The following data cover 11 crystals that contain oxygen. For each crystal they give the band gap, volume per atom, transverse speed of sound and Young's modulus, calculated with optB88-vdW in SIESTA.

```
crystal           structure  band gap (eV)  volume per atom (Å³)  transverse speed of sound (km/s)  Young's modulus (GPa)
TiO2               P4_2/mnm            1.8                10.608                              4.97                    267
CaTaO3     cubic perovskite            0.0                12.896                              3.15                    184
SnO2                   Pbcn            0.5                12.629                              3.19                    176
SrCuO2               P4/mmm            0.0                13.573                              3.48                    170
BaTaO3     cubic perovskite            0.0                13.938                              3.41                    257
SrO                P6_3/mmc            2.6                20.506                              2.38                     64
SrTaO3     cubic perovskite            0.0                13.292                              3.37                    232
Si2CO6                   C2            6.1                10.150                              4.42                    145
Sc2AsPO8              I-4m2            3.7                11.290                              4.27                    189
GeO2               P4_2/mnm            0.6                 9.938                              4.23                    265
K2SrSb2O7            I4/mmm            0.0                14.943                              3.27                    129
```

Where the transverse speed of sound is higher, the volume per atom is usually smaller. A counterexample is found in SrCuO2 and SnO2. With 3.48 km/s against 3.19 km/s, SrCuO2 has the higher transverse speed of sound. With 13.573 Å³ against 12.629 Å³, its volume per atom is still larger than that of SnO2. The transverse speed of sound ranges from 2.38 km/s for SrO to 4.97 km/s for TiO2. The mean transverse speed of sound is 3.12 km/s over the 4 crystals that contain strontium. Over all other crystals it is 3.95 km/s. Moving one element down its group gives the series CaTaO3 3.15 km/s, SrTaO3 3.37 km/s, BaTaO3 3.41 km/s. The transverse speed of sound goes up with each step.